Crystals that contain nickel and their computed densities of states near the Fermi level

For 19 crystals that contain nickel, we calculated densities of states near the Fermi level with PBEsol as implemented in GPAW, and the results are collected below. The crystal structures had been relaxed beforehand, using PBE. Unlike the other columns, the mean atomic mass needs no calculation, since the formula fixes it.

```
crystal,mean atomic mass (u),DOS within 0.2 eV of the Fermi level (states/eV per atom)
Ti3NiSi4 (Pm),39,0.557
Al4Co3Ni (R3),43,0.776
NiSi (Pnma),43,0.286
Ni3GeS4O (P-6m2),44,0.691
ZnNi3N (Pm-3m),51,0.680
NiPdSi2 (P2_1/m),55,0.324
Ni3PtSi4 (P4mm),60,0.297
LuNiC2 (Amm2),64,0.275
Co3NiGe4 (R3),66,0.469
MnInNi2 (Heusler),72,0.694
Ga2Ni2Sn (P4/mbm),75,0.440
Ni3Cu3Sn2 (Pmm2),76,0.551
TiNiPt2Si4 (Pm),76,0.582
Al2NiAgSn2 (P-6m2),76,0.371
NiPd (NiAs type),83,1.832
NiReP (P-62m),92,0.545
In3NiCu (P3m1),93,0.264
CoNi2Sn6 (I4/mmm),99,0.429
In2NiSn (Heusler),102,0.580
```

At one end of the density of states near the Fermi level range we find NiPd with 1.832 states/eV per atom, and at the other end In3NiCu with 0.264 states/eV per atom. Knowing the density of states near the Fermi level of a crystal here tells you little about its mean atomic mass. Ni3GeS4O and MnInNi2 have nearly the same density of states near the Fermi level (0.691 states/eV per atom and 0.694 states/eV per atom), but clearly different mean atomic masses: 44 u against 72 u.